We report the mean nearest-neighbour distance and density of 14 crystals that contain oxygen. All values were obtained from HSE06 calculations performed with the unnamed plane-wave code.

```
crystal          mean nearest-neighbour distance (Å)  density (g/cm³)
Ru3WO8 (Immm)                                   1.90            8.009
YAl3O6 (R3)                                     1.90            4.615
Y3InO6 (R3)                                     2.19            5.653
SrRu2O6 (P-31m)                                 1.98            5.256
Zn2SO (Pmc2_1)                                  2.08            4.781
CoAs2O6 (P-31m)                                 1.86            5.677
BaNi3O4 (Cmmm)                                  1.98            5.299
Ba3SrO8 (Immm)                                  1.86            5.445
ZnGeO3 (Pnma)                                   1.91            6.682
SnO2 (Pbcn)                                     2.03            7.072
MoSnO4 (I4_1md)                                 2.01            6.604
Cd2HgO3 (R-3m)                                  2.15            8.627
Ir3SiO8 (Immm)                                  1.85           10.320
Ba2LaTaO6 (R-3)                                 2.18            7.120
```

Among the crystals considered, Y3InO6 has the largest mean nearest-neighbour distance (2.19 Å), while Ir3SiO8 has the smallest (1.85 Å). For the crystals listed, the density shows no evident dependence on the mean nearest-neighbour distance.